The formation energy and band gap on the k-point mesh of crystals that contain cobalt

Using PBE+U in VASP, we calculated the formation energy and band gap on the k-point mesh of 11 crystals that contain cobalt, and the results are collected in the table below. Zero stands for any gap under 0.1 eV.

```
crystal	formation energy (eV/atom)	gap on the k-point mesh (eV)
Co2Ag2Si2O7 (Ama2)	-1.95	1.53
Mn5Be3Co4O16 (C2)	-1.94	0.93
Ba2Pr2Co4O11 (I4/mmm)	-2.34	0.38
BaYCo4O7 (Cmc2_1)	-2.12	0.81
Co2Ag2O3 (P2_1/c)	-0.76	0.00
InCoCu2F7 (Imma)	-2.02	0.23
CrFe2CoO6 (C2/m)	-1.62	0.19
Mn4CoNi3O12 (C2/m)	-1.45	0.50
Na2LuCoF7 (Imma)	-3.37	3.53
FeCoAgF6 (P4_2nm)	-2.22	1.70
Rb2LiCo3F12 (C2/m)	-2.58	1.94
```

The formation energy and the band gap on the k-point mesh pull in opposite directions for most of these crystals, a higher formation energy generally coming with a smaller band gap on the k-point mesh. One pair that breaks the pattern is Co2Ag2Si2O7 and Ba2Pr2Co4O11. Although Co2Ag2Si2O7 has a higher formation energy (-1.95 eV/atom, compared with -2.34 eV/atom for Ba2Pr2Co4O11), its band gap on the k-point mesh is larger (1.53 eV, compared with 0.38 eV). Averaged over the 4 crystals that contain fluorine, the band gap on the k-point mesh is 1.85 eV. For the others, it is 0.62 eV.